**How arsenic-doped crystals that contain tellurium compare: maximum gap near the Fermi level, distance to the site's neighbours, change in volume per atom and substitution energy**

Below are calculated maximum gap near the Fermi level, distance to the site's neighbours, change in volume per atom and substitution energy for 18 arsenic-doped crystals that contain tellurium. The calculations used PBEsol and ran in VASP.

```
crystal     crystal structure                      defect  max. gap near the Fermi level (eV)  mean distance to neighbours (Å)  change in volume (%)  substitution energy (eV)
CaY2Te2Se2               P2/m  As-doped, cell of 28 atoms                               0.321                           2.8490                   0.3                       2.5
Li5GaTeN2              P4/mmm  As-doped, cell of 36 atoms                               0.309                           2.7771                  -2.7                       1.1
Mg3TeSeS                 Imm2  As-doped, cell of 30 atoms                               1.473                           2.6266                   1.2                       3.0
Mg4Te3Se                P-4m2  As-doped, cell of 32 atoms                               1.600                           2.6247                   0.2                       2.6
Mg4TeSe3                P-43m  As-doped, cell of 32 atoms                               1.372                           2.6118                   0.2                       2.8
MgCdTe2                  P3m1  As-doped, cell of 36 atoms                               1.178                           2.5931                  -1.3                       1.6
Cd4TeSe3                   Cm  As-doped, cell of 32 atoms                               0.241                           2.5841                  -0.3                       1.9
CdTe                 wurtzite  As-doped, cell of 36 atoms                               0.645                           2.5805                  -1.4                       1.4
TiRuTe           half-Heusler  As-doped, cell of 24 atoms                               0.683                           2.5752                  -1.2                       0.4
MgTe                 wurtzite  As-doped, cell of 36 atoms                               2.280                           2.5746                  -1.2                       2.1
ZnCd2Te2Se               P3m1  As-doped, cell of 24 atoms                               0.508                           2.5675                  -0.6                       1.7
MgZnCdTe3              P6_3mc  As-doped, cell of 36 atoms                               0.879                           2.5335                  -1.5                       1.6
ZnCd4Te5                  R3m  As-doped, cell of 30 atoms                               0.559                           2.5303                  -1.6                       1.3
MgZnTe2                 P-4m2  As-doped, cell of 32 atoms                               1.438                           2.4844                  -1.5                       1.6
Ga2TeSO                  Imm2  As-doped, cell of 30 atoms                               0.928                           2.4371                  -1.0                       1.3
MgZn2Te3                 P3m1  As-doped, cell of 24 atoms                               1.252                           2.4245                  -2.1                       1.3
Zn2BeHgTe4               Pmm2  As-doped, cell of 32 atoms                               0.866                           2.4143                  -1.8                       0.8
ZnTe              zinc blende  As-doped, cell of 32 atoms                               1.230                           2.3974                  -1.7                       1.0
```

At the top for substitution energy stands As-doped Mg3TeSeS, with 3.0 eV. At the bottom stands As-doped TiRuTe, with 0.4 eV. In most cases, the crystal with the larger change in volume per atom also has the higher substitution energy.

The tendency does not hold for As-doped TiRuTe and As-doped ZnCd4Te5. With -1.2 % against -1.6 %, As-doped TiRuTe has the larger change in volume per atom, but with 0.4 eV against 1.3 eV, its substitution energy is lower. 6 crystals in the table contain selenium. Their mean substitution energy is 2.4 eV. For the rest, it is 1.3 eV. All defects here carry no charge. Their energies assume that atoms are exchanged with the pure elements.